The data set covers 19 point defects in crystals that contain aluminium. For each of them the table gives the distance to the site's neighbours and change in volume per atom, calculated with MACE-MPA-0 in MACE.

| crystal | crystal structure | defect | mean distance to neighbours (Å) | change in volume (%) |
|---|---|---|---|---|
| Al2InN3 | P6_3mc | O-doped, cell of 36 atoms | 2.11 | 0.3 |
| YAlO3 | R-3c | Cd-doped, cell of 40 atoms | 2.18 | 5.6 |
| Al3GaO6 | R-3 | Cd-doped, cell of 40 atoms | 2.20 | 2.7 |
| Ti3Ta3Al2C4 | P3m1 | Hf-doped, cell of 48 atoms | 2.20 | 0.9 |
| Mn2AlB2 | Cmmm | 25% Mo | 2.25 | 6.8 |
| AlGa3PN3 | P3m1 | S-doped, cell of 32 atoms | 2.30 | 4.2 |
| AlBiO3 | R3c | Sn-doped, cell of 40 atoms | 2.43 | −0.3 |
| Al5Sb2P3 | I-4m2 | 4% Zn | 2.45 | 0.1 |
| AlIn4As2P3 | R3m | 6.25% Zn | 2.47 | −1.2 |
| Al5InP6 | C222 | Ge-doped, cell of 24 atoms | 2.49 | 1.1 |
| Al3SbAsP | P3m1 | 3.7% Si | 2.50 | −0.4 |
| Al3In3AsP5 | P3m1 | Sn-doped, cell of 48 atoms | 2.59 | −0.1 |
| AlP | I-4m2 | 12.5% Pb, −0.8% biaxial strain in the (001) plane | 2.61 | 3.6 |
| TiAlRu2 | P4/mmm | 6.25% Ag | 2.73 | 0.9 |
| CaAl2 | cubic Laves | Zn-doped, cell of 24 atoms | 2.79 | −0.4 |
| Al2S3 | R-3c | I-doped, cell of 30 atoms | 2.84 | 3.4 |
| Al3Pt2 | P-3m1 | In-doped, cell of 30 atoms | 2.90 | 1.4 |
| CeAl2 | cubic Laves | 25% Pb | 2.96 | 10.6 |
| HfAl2 | P6_3/mmc | Sc-doped, cell of 36 atoms | 3.15 | 0.4 |

The change in volume per atom ranges from −1.2 % for AlIn4As2P3 with 6.25% Zn up to 10.6 % for CeAl2 with 25% Pb. Knowing the change in volume per atom of a crystal in this table tells little about its distance to the site's neighbours.